# A look at elastic constant C13, Debye temperature, elastic constant C11 and elastic constant C33 in crystals of space group R-3m

Calculations with PBE, run in GPAW, supplied the elastic constant C13, Debye temperature, elastic constant C11 and elastic constant C33 of the 7 crystals of space group R-3m collected in the table below.

| crystal | C13 (GPa) | elastic Debye temperature (K) | C11 (GPa) | C33 (GPa) |
|---|---|---|---|---|
| Pb2TeSe | 32.1 | 185.9 | 75 | 62.95 |
| Sn2TeSe | 32.7 | 228.7 | 81 | 66.78 |
| Ge2TeSe | 34.0 | 303.2 | 108 | 90.96 |
| Ge2SeS | 39.6 | 362.6 | 120 | 105.15 |
| NiO | 157.1 | 528.2 | 293 | 266.34 |
| ZrTaB2 | 144.2 | 508.6 | 353 | 323.28 |
| TaNbAl2Fe4 | 126.3 | 548.4 | 396 | 397.82 |

In most cases, the crystals with the higher Debye temperature are also the ones with the higher elastic constant C13. The comparison between TaNbAl2Fe4 and NiO breaks the pattern. The Debye temperature is 548.4 K for TaNbAl2Fe4 and 528.2 K for NiO, but the elastic constant C13 of TaNbAl2Fe4, 126.3 GPa, is lower than the 157.1 GPa found for NiO. Pb2TeSe has the lowest elastic constant C13 in the table (32.1 GPa), and NiO the highest (157.1 GPa). A mean elastic constant C13 of 34.6 GPa for the 4 crystals that contain selenium stands against 142.5 GPa for all the others. When only one element changes, down a group of the periodic table, the elastic constant C13 drops each time: Ge2TeSe 34.0 GPa, Sn2TeSe 32.7 GPa, Pb2TeSe 32.1 GPa.